**Calculated electron affinity and minimum direct gap for films with (11-20) faces**

For 15 films with (11-20) faces I calculated the electron affinity and minimum direct gap with PBE, using VASP, and collected the results in the table below.

```
crystal             crystal structure                    film  electron affinity (eV)  minimum direct gap (eV)
CsNaF2(11-20)                    R-3m                   9.5 Å                   0.964                      4.4
CdZnS2(11-20)                    P3m1                   6.0 Å                   3.892                      2.2
ZnHgTeSe(11-20)                   R3m                   4.4 Å                   3.755                      1.7
SiGe(11-20)                  wurtzite         9.9 Å, H-capped                   3.255                      1.7
Be3CdTe2S2(11-20)                 R3m                   5.9 Å                   3.954                      1.6
Zn2Cd2Te3Se(11-20)                R3m                   6.7 Å                   3.852                      1.5
GaAlSb2(11-20)                   P3m1                   4.4 Å                   3.771                      1.4
Cd5Te4Se(11-20)                   R3m                   6.9 Å                   3.932                      1.4
MgSnO3(11-20)                     R-3                   8.0 Å                   5.445                      1.3
B2PN(11-20)                      P3m1                   5.8 Å                   4.405                      1.1
AlIn2SbAs2(11-20)                P3m1                   8.7 Å                   3.946                      1.0
ZnPtAs2(11-20)                    R3m                   4.1 Å                   4.282                      0.9
In4SbAsP2(11-20)                    –  9 Å, As at the surface                   4.156                      0.8
Cd3Hg3Te2S4(11-20)                  –   7 Å, S at the surface                   4.989                      0.6
GaInSe3(11-20)                    R3c                  10.2 Å                   5.290                      0.6
```

If you take the 3 entries that contain indium, their minimum direct gap averages 0.8 eV. For the others the average is 1.7 eV. On the whole, minimum direct gap and electron affinity move in opposite directions here. Where the minimum direct gap is larger, the electron affinity is usually smaller. Compare MgSnO3(11-20) with In4SbAsP2(11-20). Although MgSnO3(11-20) has the larger minimum direct gap, 1.3 eV against 0.8 eV, its electron affinity of 5.445 eV is larger than that of In4SbAsP2(11-20), 4.156 eV. Be3CdTe2S2(11-20) and GaAlSb2(11-20) are also an exception. The minimum direct gap of Be3CdTe2S2(11-20) (1.6 eV) is larger than that of GaAlSb2(11-20) (1.4 eV), and still the electron affinity of Be3CdTe2S2(11-20) (3.954 eV) is larger than the 3.771 eV of GaAlSb2(11-20).